Young's modulus, lattice parameter c and mean nearest-neighbour distance of crystals of the NiAs type

Below are Young's modulus, lattice parameter c and mean nearest-neighbour distance of 6 crystals of the NiAs type. They come from PET-MAD-S 1.6 calculations run in UPET 0.3.1.

| crystal | Young's modulus (GPa) | c (Å) | mean nearest-neighbour distance (Å) |
|---|---|---|---|
| LuS | 149.90 | 6.81 | 2.7196 |
| AlAs | 77.80 | 6.00 | 2.6314 |
| SiGe | 86.79 | 5.98 | 2.6082 |
| AlP | 112.80 | 5.73 | 2.5218 |
| TaC | 445.98 | 5.51 | 2.2753 |
| AlN | 452.91 | 4.86 | 2.0322 |

Of all entries, AlN has the highest Young's modulus (452.91 GPa). AlAs has the lowest (77.80 GPa). The lattice parameter c and the Young's modulus tend to move in opposite directions.

One exception involves LuS and SiGe. Of the two, LuS has the larger lattice parameter c, 6.81 Å to 5.98 Å. Its Young's modulus, at 149.90 GPa, is higher than the 86.79 GPa of SiGe. Each step down the group in AlN 452.91 GPa, AlP 112.80 GPa, AlAs 77.80 GPa brings a drop in the Young's modulus.